## Crystals with the rock-salt structure and their calculated band gaps

Calculated values of the band gaps for 9 crystals with the rock-salt structure are summarized below. The calculations used LDA+SOC as implemented in FLEUR MaX-R8.1. Relaxation of the crystal structures had been carried out earlier, with PBEsol. The mean atomic mass in the table is not a result of the calculations but follows directly from the formula.

| crystal | band gap (eV) | mean atomic mass (u) |
|---|---|---|
| AlN | 4.43 | 20.49 |
| HgSe | 0.00 | 139.78 |
| ScN | 0.00 | 29.48 |
| BaS | 1.91 | 84.70 |
| BaSe | 1.64 | 108.15 |
| GaN | 0.39 | 41.87 |
| BaO | 1.75 | 76.66 |
| MoN | 0.00 | 54.98 |
| BaTe | 1.15 | 132.47 |

For BaO 1.75 eV, BaS 1.91 eV, BaSe 1.64 eV, BaTe 1.15 eV, which varies one element down a group of the periodic table, the band gap rises at some steps and falls at others. The band gap does not follow the mean atomic mass in any evident way here.